### A comparison of maximum atomic spin moment and formation energy across crystals of space group P2_1

For 7 crystals of space group P2_1, the maximum atomic spin moment and formation energy were calculated with PBE+U, using VASP, and the results are collected in the following table.

| crystal | max. spin moment of an atom (μB) | formation energy (eV/atom) |
|---|---|---|
| LiV2P2O8 | 2.7 | -2.67 |
| Ca2Fe2SiO7 | 4.2 | -2.69 |
| VTlO2F2 | 0.0 | -2.38 |
| LiV2BiO7 | 0.0 | -2.27 |
| CrAsPO7 | 2.2 | -2.08 |
| Ca3TiCo2O8 | 3.1 | -2.69 |
| Ni4Sb2O9 | 2.0 | -1.17 |

The maximum atomic spin moment and the formation energy move in opposite directions in most cases, though not in every pair of crystals. CrAsPO7 departs from this tendency. Its maximum atomic spin moment is larger than that of VTlO2F2 (2.2 μB against 0.0 μB), yet its formation energy is higher (-2.08 eV/atom against -2.38 eV/atom). Calculations such as these do not indicate whether all of the crystals can be made. Certain of them exist solely on paper.